The entropy at 298 K, Young's modulus, bulk modulus and linear thermal expansion coefficient at 300 K given here for 8 crystals of space group P2/m are computed values. They come from PBEsol calculations carried out with VASP 6.6.1.

```
crystal  entropy at 298 K (J/(K·mol of atoms))  Young's modulus (GPa)  bulk modulus (GPa)  linear thermal expansion at 300 K (×10⁻⁶/K)
PtSnO4                                      18                 233.40                 194                                         5.70
Al2CuPt                                     31                 162.56                 159                                        13.30
AlNiCu2                                     29                 133.32                 164                                        12.87
Al2CuAg                                     33                  96.54                 112                                        18.15
Al2CuAu                                     35                  92.94                 122                                        18.25
SrCaBrN                                     33                  83.12                  54                                        17.19
PtSnS4                                      31                  68.54                  93                                         8.17
BaSrBrN                                     40                  59.72                  46                                        16.71
```

The bulk modulus generally increases with the Young's modulus. This holds for most, though not necessarily all, of the crystals. The trend does not hold for Al2CuPt and AlNiCu2. Al2CuPt has a higher Young's modulus than AlNiCu2 (162.56 GPa and 133.32 GPa). Its bulk modulus of 159 GPa is still lower than the 164 GPa of AlNiCu2. Of all crystals listed, PtSnO4 has the highest bulk modulus (194 GPa). BaSrBrN has the lowest bulk modulus (46 GPa).